For 18 crystals that contain tantalum, the table reports the band gaps. These are calculated values: VASP was used with HSE06 throughout. Before these calculations, all structures were relaxed with a different method, PBEsol. The mean atomic mass depends only on the formula and is listed for reference, not as a calculated result.

```
crystal      structure  band gap (eV)  mean atomic mass (u)
TaNb3P4           Pmm2          0.000                    73
Ba2TaAsO6         Pmm2          0.000                    63
Ta4NbP5          P-6m2          0.000                    97
Li2TaNbSe6        P4/m          0.000                    76
Ta2Te2Se            Pm          0.000                   139
TaNb3Ru4Sb4      P-43m          1.020                   113
Ba2TaAlO6       P4/mmm          2.201                    58
Mg4Ta2O9          P321          2.491                    40
TaCuO3            Cmcm          2.610                    58
KNaTaNbO6         Pmmm          3.155                    43
CaLi2Ta2O7      I4/mmm          3.589                    44
Na3TaS4          P-43m          4.280                    47
K2TaPO6          Fm-3m          4.377                    39
Y6TaNbO14         C2/m          4.536                    47
TaAlO4           P-4m2          4.551                    45
ScTaGe2O8          I-4          5.150                    42
TaNbAl2O8           Cm          5.155                    38
YScTaNbO8           P2          5.255                    45
```

The mean band gap is 3.589 eV for the 12 crystals that contain oxygen and 0.883 eV for all the others. The mean atomic mass and the band gap tend to run in opposite directions here: a higher mean atomic mass usually comes with a smaller band gap. Compare Y6TaNbO14 with Mg4Ta2O9. Although Y6TaNbO14 has the higher mean atomic mass (47 u, against 40 u for Mg4Ta2O9), its band gap of 4.536 eV is larger than the 2.491 eV of Mg4Ta2O9.